Films with (010) faces that contain oxygen and their band gap and surface energy

For this table we took 8 films with (010) faces that contain oxygen and ran PBEsol calculations in Quantum ESPRESSO to get their band gap and surface energy.

```
crystal       crystal structure    film  band gap (eV)  surface energy (J/m²)
TaWO4(010)                 Cmmm   7.0 Å           0.00                  1.313
HfVO4(010)                 Cmmm   9.9 Å           0.00                  0.756
Au2O3(010)                 Fdd2   9.6 Å           0.21                  1.321
Mg2CdO3(010)               Immm   8.9 Å           1.83                  0.746
SiGeN2O(010)                 Cc   8.5 Å           2.37                  1.904
TaNbO5(010)                  Cm   7.7 Å           2.44                  0.685
PbSO3(010)               P2_1/m  10.6 Å           3.08                  0.355
Na2SO4(010)                Fddd   4.9 Å           4.56                  0.288
```

For surface energy, the range ran from 0.288 J/m² for Na2SO4(010) up to 1.904 J/m² for SiGeN2O(010). When we lined up band gap against surface energy, the crystals with a larger band gap mostly had a lower surface energy, though not in every case. Take SiGeN2O(010) and HfVO4(010). SiGeN2O(010) had a larger band gap (2.37 eV vs. 0.00 eV) but a higher surface energy (1.904 J/m² vs. 0.756 J/m²), which went against the trend.